The following table gathers calculated values of the band gap, formation energy and mean nearest-neighbour distance for 14 crystals that contain mercury. All of them come from r2SCAN calculations carried out in VASP 6.6.1. Not every crystal considered here need be one that can be made. Some exist only on paper, and calculations of this kind cannot settle the question.

```
crystal      structure  band gap (eV)  formation energy (eV/atom)  mean nearest-neighbour distance (Å)
Zn2Cd9HgS12         Cm          1.497                     −0.7671                                2.466
Zn2HgS3           Imm2          1.386                     −0.7110                                2.367
Mg2Cd3HgTe6         C2          1.325                     −0.6624                                2.817
Zn3CdHg2S6          Cm          1.110                     −0.6511                                2.386
Eu2InHg        Heusler          0.000                     −0.6168                                3.376
Zn2Cd3HgTe6         Cm          0.820                     −0.4830                                2.731
Na4HgP2           R-3m          1.249                     −0.4701                                2.685
ZnCdHgTe3         P3m1          0.527                     −0.4169                                2.746
CdHgTeS            R3m          0.000                     −0.4103                                2.638
Cd2Hg3Te4Se       Imm2          0.000                     −0.3426                                2.779
Hg5Te4Se          Imm2          0.000                     −0.1991                                2.776
Hg2TeS           P-4m2          0.000                     −0.1627                                2.667
Hg4Pt            Im-3m          0.000                     −0.1293                                2.730
Hg3Sb2P4         P-43m          0.000                      0.4156                                2.689
```

The formation energy is highest for Hg3Sb2P4 (0.4156 eV/atom) and lowest for Zn2Cd9HgS12 (−0.7671 eV/atom). The band gap and the formation energy broadly run against each other: where the band gap is larger, the formation energy is usually lower. One exception is ZnCdHgTe3: its band gap of 0.527 eV is larger than that of Eu2InHg (0.000 eV), but its formation energy, −0.4169 eV/atom, is higher than the −0.6168 eV/atom of Eu2InHg.